## Computed substitution energy and distance to the site's neighbours of arsenic-doped crystals

We calculated the substitution energy and distance to the site's neighbours of 7 arsenic-doped crystals with PET-OMat-S in UPET 0.3.1. The table gives the values.

| crystal | crystal structure | defect | substitution energy (eV) | mean distance to neighbours (Å) |
|---|---|---|---|---|
| Ta2Si | I4/mcm | As-doped, cell of 24 atoms | 1.00 | 2.657 |
| SiGe3 | P3m1 | As-doped, cell of 36 atoms | 0.14 | 2.543 |
| SiSeS | – | As-doped, sheet, cell of 36 atoms | 1.52 | 2.446 |
| La3CuGeSe7 | P6_3 | As-doped, cell of 24 atoms | 1.88 | 2.353 |
| ScIn3S6 | R3 | As-doped, cell of 30 atoms | 1.98 | 2.722 |
| CdHgTeS | P-4m2 | As-doped, cell of 32 atoms | 1.08 | 2.613 |
| Ge3Sn2 | Cm | As-doped, cell of 30 atoms | 0.04 | 2.639 |

The values did not reveal any clear link between the substitution energy and the distance to the site's neighbours. The largest distance to the site's neighbours in the table was found for As-doped ScIn3S6 (2.722 Å), the smallest distance to the site's neighbours for As-doped La3CuGeSe7 (2.353 Å). The defects were neutral, and their energies referred to atoms exchanged with the pure elements.